### Volume per atom and maximum atomic spin moment across crystals of space group P4_2/mnm

I ran PBE calculations in VASP for 16 crystals of space group P4_2/mnm. The table gives their volume per atom and maximum atomic spin moment. The mean atomic mass is not a result of the calculations. It follows from the formula.

| crystal | volume per atom (Å³) | max. spin moment of an atom (μB) | mean atomic mass (u) |
|---|---|---|---|
| Mn4Ru5Mo6 | 14.5 | 2.8 | 86.7 |
| VCo4Ge2 | 12.8 | 1.6 | 61.7 |
| VGaIn2 | 22.1 | 0.8 | 87.6 |
| MnO2 | 9.5 | 2.7 | 29.0 |
| ZrNi4P2 | 12.3 | 0.0 | 55.4 |
| YCr4Ge2 | 15.4 | 0.0 | 63.2 |
| Ta2VO6 | 11.7 | 2.3 | 56.5 |
| CaFe4P2 | 12.7 | 0.9 | 46.5 |
| YV4Si2 | 15.9 | 0.0 | 49.8 |
| CrCuPb2Bi | 25.1 | 3.6 | 147.8 |
| CrF2 | 12.9 | 3.6 | 30.0 |
| TaNi4As2 | 12.9 | 0.0 | 80.8 |
| ScNi4As2 | 13.5 | 0.0 | 61.4 |
| YMnAu2Sn | 21.4 | 4.0 | 131.3 |
| CrO2 | 9.6 | 2.1 | 28.0 |
| ZrMn4Si2 | 12.9 | 0.0 | 52.4 |

- The largest volume per atom belongs to CrCuPb2Bi, with 25.1 Å³. The smallest belongs to MnO2, with 9.5 Å³.
- Crystals with a larger volume per atom mostly have a higher mean atomic mass as well. It is a tendency, not a strict rule.
- YV4Si2 and VCo4Ge2 go against this. YV4Si2 has the larger volume per atom, 15.9 Å³ against 12.8 Å³. Yet its mean atomic mass is lower, 49.8 u against 61.7 u.
- A further case is CrF2 next to Ta2VO6. The volume per atom is 12.9 Å³ for CrF2 and 11.7 Å³ for Ta2VO6, which makes it larger for CrF2. The mean atomic mass of CrF2, at 30.0 u, is still lower than that of Ta2VO6, at 56.5 u.
- For the 3 crystals that contain oxygen, I get a mean volume per atom of 10.3 Å³. The remaining ones give 15.7 Å³.